# How crystals of space group P6_222 differ in densities of states near the Fermi level

For 6 crystals of space group P6_222, the densities of states near the Fermi level shown below come from calculations with LDA, run in GPAW 26.7.0. Of all the numbers in the table, only the mean atomic mass is fixed by the formula instead of calculated.

```
crystal  mean atomic mass (u)  DOS within 0.2 eV of the Fermi level (states/eV per atom)
WAs2                   111.23                                                        0.5
WGe2                   109.70                                                        0.3
Al2W                    79.27                                                        0.7
TaSi2                   79.04                                                        0.4
NbSi2                   49.69                                                        0.4
VSi2                    35.70                                                        0.6
```

Looking at density of states near the Fermi level alone, Al2W leads with 0.7 states/eV per atom, and WGe2 trails with 0.3 states/eV per atom. Whatever connection there may be between density of states near the Fermi level and mean atomic mass, it does not show up in these numbers.